The following values of volume per atom, density and effective electron mass for 7 crystals of space group P4mm are calculated, not measured. The calculations used LDA as implemented in SIESTA.

| crystal | volume per atom (Å³) | density (g/cm³) | electron mass (mₑ) |
|---|---|---|---|
| SnPbO3 | 13.67 | 9.08 | 0.266 |
| MgSnO2 | 16.43 | 4.42 | 0.483 |
| ZnSnO2 | 15.78 | 5.68 | 0.463 |
| BaTiO3 | 12.35 | 6.27 | 0.549 |
| MgSn5O6 | 16.81 | 5.88 | 0.326 |
| MgGeO3 | 11.04 | 4.36 | 0.242 |
| Cs3TaNb2O9 | 16.86 | 5.97 | 0.448 |

Knowing the density of a crystal in this set gives little indication of its effective electron mass. MgSnO2 and MgGeO3 are well matched in density (4.42 g/cm³, 4.36 g/cm³) yet far apart in effective electron mass (0.483 mₑ, 0.242 mₑ).